## Volume per atom, density and formation energy, calculated for crystals of space group R-3m

This table holds calculated volume per atom, density and formation energy for 10 crystals of space group R-3m. The method was PBE, and the program was the unnamed code. The mean atomic masses are fixed by the formulas and were not calculated.

| crystal | volume per atom (Å³) | density (g/cm³) | formation energy (eV/atom) | mean atomic mass (u) |
|---|---|---|---|---|
| NaPt4Sb2 | 20.4 | 12.2 | -0.2839 | 149.55 |
| Cu5Pt2 | 13.3 | 12.6 | -0.0731 | 101.13 |
| MgAg4Sb2 | 21.3 | 7.8 | -0.0352 | 99.90 |
| Hf5C2N3 | 12.1 | 13.1 | -1.4438 | 95.85 |
| Mn2Ni4HgGe | 13.1 | 9.8 | -0.0707 | 77.23 |
| Cr7Mo6 | 13.7 | 8.8 | 0.0951 | 72.28 |
| TaNb6C7 | 11.3 | 8.7 | -0.6215 | 58.75 |
| Mg4Hg3O7 | 11.8 | 8.2 | -1.5095 | 57.93 |
| Y2CN | 15.6 | 5.4 | -0.8289 | 50.96 |
| Sc2CN | 12.2 | 4.0 | -1.0291 | 28.98 |

As a rule, though not in every case, the crystals with a higher density also have a higher mean atomic mass. An exception is Cr7Mo6. Its density, 8.8 g/cm³, is higher than that of MgAg4Sb2, 7.8 g/cm³, but its mean atomic mass, 72.28 u, is lower than the 99.90 u of MgAg4Sb2. More room per atom explains why MgAg4Sb2 is less dense than Cr7Mo6 even with heavier atoms. Its volume per atom is 21.3 Å³, against 13.7 Å³ for Cr7Mo6. Hf5C2N3 and NaPt4Sb2 are also an exception: Hf5C2N3 has the higher density (13.1 g/cm³ against 12.2 g/cm³), yet its mean atomic mass is lower (95.85 u against 149.55 u). The volume per atom of NaPt4Sb2, 20.4 Å³, exceeds that of Hf5C2N3, 12.1 Å³, enough to make NaPt4Sb2 the less dense of the two although its atoms are heavier. The density is highest for Hf5C2N3 and lowest for Sc2CN.